Calculated mean nearest-neighbour distances of crystals of three elements

Table 1 gives calculated values of mean nearest-neighbour distances for 6 crystals of three elements. The calculations used PBE and were run in CP2K. Mean atomic masses are fixed by the composition. They do not depend on the calculations.

```
crystal   structure  mean atomic mass (u)  mean nearest-neighbour distance (Å)
AlMoN2       P4/mmm                    38                                 2.10
As2Te2O      P4/nmm                    84                                 2.53
ZrHf5N6        P2/m                    89                                 2.25
Cd4Se3S          Cm                    90                                 2.64
Cs4Br3Cl       Cmmm                   101                                 3.76
Hg2BiI          R3m                   184                                 2.96
```

The data show a tendency for the mean nearest-neighbour distance and the mean atomic mass to move together. A crystal with a larger mean nearest-neighbour distance mostly has a higher mean atomic mass. The trend does not hold for As2Te2O relative to ZrHf5N6. The mean nearest-neighbour distance is larger for As2Te2O (2.53 Å) than for ZrHf5N6 (2.25 Å). The mean atomic mass of As2Te2O (84 u) is nonetheless lower than that of ZrHf5N6 (89 u). At 3.76 Å, the mean nearest-neighbour distance of Cs4Br3Cl is the largest in the set. At 2.10 Å, that of AlMoN2 is the smallest.